I ran PBEsol calculations in VASP 6.6.1 for 17 crystals of three elements. The table gives their density, formation energy and volume per atom. The mean atomic mass is simply taken from the composition.

\begin{tabular}{lrrrr}
\hline
crystal & mean atomic mass (u) & density (g/cm³) & formation energy (eV/atom) & volume per atom (Å³) \\
\hline
ScAlO3 (R3c) & 23.99 & 4.085 & -3.36 & 9.8 \\
Ti4Cu3O12 (Im-3) & 30.22 & 4.893 & -2.15 & 10.3 \\
Li2AlRu (F-43m) & 35.48 & 4.514 & -0.11 & 13.1 \\
Zn2NCl (P3m1) & 45.05 & 4.538 & -0.32 & 16.5 \\
Ni6Si2C (P-62m) & 46.70 & 7.847 & -0.36 & 9.9 \\
TiWO4 (P2\_1/c) & 49.28 & 7.561 & -2.52 & 10.8 \\
AgNbO3 (P4/mbm) & 49.75 & 6.924 & -1.92 & 11.9 \\
PdGeO2 (P4/mmm) & 52.76 & 7.263 & -0.44 & 12.1 \\
Zr2AlN (P6\_3/mmc) & 55.86 & 5.762 & -1.22 & 16.1 \\
Zn2SeS (Pmc2\_1) & 60.45 & 4.830 & -0.73 & 20.8 \\
Ru2SiC (P2\_1) & 60.56 & 8.476 & 0.09 & 11.9 \\
Al3NiPt (P3m1) & 66.94 & 7.540 & -0.80 & 14.7 \\
K2Ag4S3 (C2/m) & 67.32 & 5.071 & -0.50 & 22.0 \\
SrZn2Cu3 (P6/mmm) & 68.17 & 6.922 & -0.13 & 16.4 \\
GeSn2C (I2\_12\_12\_1) & 80.52 & 6.376 & 0.54 & 21.0 \\
BaMg2Pb (P4/mmm) & 98.28 & 5.240 & -0.11 & 31.1 \\
HfTa3Si4 (Pmmn) & 104.21 & 10.949 & -0.36 & 15.8 \\
\hline
\end{tabular}

BaMg2Pb comes out with the largest volume per atom, 31.1 Å³. At the other end is ScAlO3, with 9.8 Å³. Crystals with a higher mean atomic mass mostly have a larger volume per atom as well. It is a tendency, not a strict rule. Ru2SiC and Zn2NCl go against this. Ru2SiC has the higher mean atomic mass, 60.56 u against 45.05 u. Yet its volume per atom is smaller, 11.9 Å³ against 16.5 Å³. Split the table by whether the crystals contain oxygen. The 5 that do average 11.0 Å³ in volume per atom, the others 17.4 Å³.